## Table of shear modulus, minimum optical phonon frequency and Poisson's ratio for crystals that contain arsenic

The table below lists the shear modulus, minimum optical phonon frequency and Poisson's ratio I have calculated so far for 12 crystals that contain arsenic, using PET-OMat-S in UPET.

| crystal | structure | shear modulus (GPa) | min. optical phonon at Γ (cm⁻¹) | Poisson's ratio |
|---|---|---|---|---|
| PtAs | NiAs type | 16.17 | 24.1 | 0.4445 |
| CuAsTe2 | P-4m2 | 6.45 | 49.9 | 0.4166 |
| Rh4PbAs | R-3m | 26.86 | 69.1 | 0.4157 |
| Si3As4 | P6_3/m | 17.52 | -86.7 | 0.3403 |
| In8AsN7 | Fmm2 | 46.77 | 66.6 | 0.3050 |
| PdAs2O6 | P-31m | 62.01 | 143.2 | 0.2992 |
| Ta2NbAsO10 | Cm | 67.33 | 24.9 | 0.2850 |
| Ce2AsN | R-3m | 48.58 | 99.6 | 0.2848 |
| KNa2As | Heusler | 10.93 | 87.5 | 0.2658 |
| VMnSbAs | P3m1 | 37.45 | 145.9 | 0.2658 |
| Y4ScAs5 | I4/m | 47.79 | 97.7 | 0.2343 |
| NaLi2As | Heusler | 24.05 | 145.8 | 0.2098 |

I see a general tendency for a higher minimum optical phonon frequency to go with a lower Poisson's ratio. The trend fails for Rh4PbAs and Ta2NbAsO10. Rh4PbAs leads in minimum optical phonon frequency, 69.1 cm⁻¹ to 24.9 cm⁻¹, and yet its Poisson's ratio of 0.4157 is higher than the 0.2850 of Ta2NbAsO10. VMnSbAs comes out with the highest minimum optical phonon frequency in the table, 145.9 cm⁻¹, while the lowest minimum optical phonon frequency, -86.7 cm⁻¹, belongs to Si3As4.

The phonon frequencies below follow the usual convention, with imaginary frequencies shown as negative. When I find a negative frequency, I take it to mean that the structure is unstable in this form.